Calculated effective electron mass and effective hole mass of crystals of four elements

For 7 crystals of four elements, the effective electron mass and effective hole mass were calculated with LDA using CP2K 2026.2, and the values are given below. Prior to these calculations, all structures were relaxed with PBEsol. The mean atomic mass in the table is not a result of the calculations but follows from the formula.

| crystal | structure | electron mass (mₑ) | mean atomic mass (u) | hole mass (mₑ) |
|---|---|---|---|---|
| Al2GaIn2P5 | R3m | 0.12 | 50.8 | 0.223 |
| AlGa2In2N5 | Imm2 | 0.12 | 46.6 | 0.277 |
| Al3Ga3In2N8 | Pm | 0.19 | 39.5 | 0.610 |
| Zn2GaPN4 | I-4 | 0.31 | 35.9 | 0.977 |
| Sc4AlInN6 | C2/m | 0.40 | 33.8 | 0.487 |
| Y2ScAlO6 | R-3 | 0.82 | 34.6 | 0.959 |
| ScAlB2N4 | P1 | 0.96 | 18.7 | 1.202 |

- Crystals with a higher mean atomic mass tend to have a smaller effective electron mass.
- Against the trend, a higher mean atomic mass is found for Y2ScAlO6 than for Sc4AlInN6 (34.6 u and 33.8 u), whereas the effective electron mass of Y2ScAlO6 is larger: 0.82 mₑ, compared with 0.40 mₑ.
- Among the crystals, 4 contain gallium. Their mean effective electron mass is 0.18 mₑ, against 0.73 mₑ for the remainder.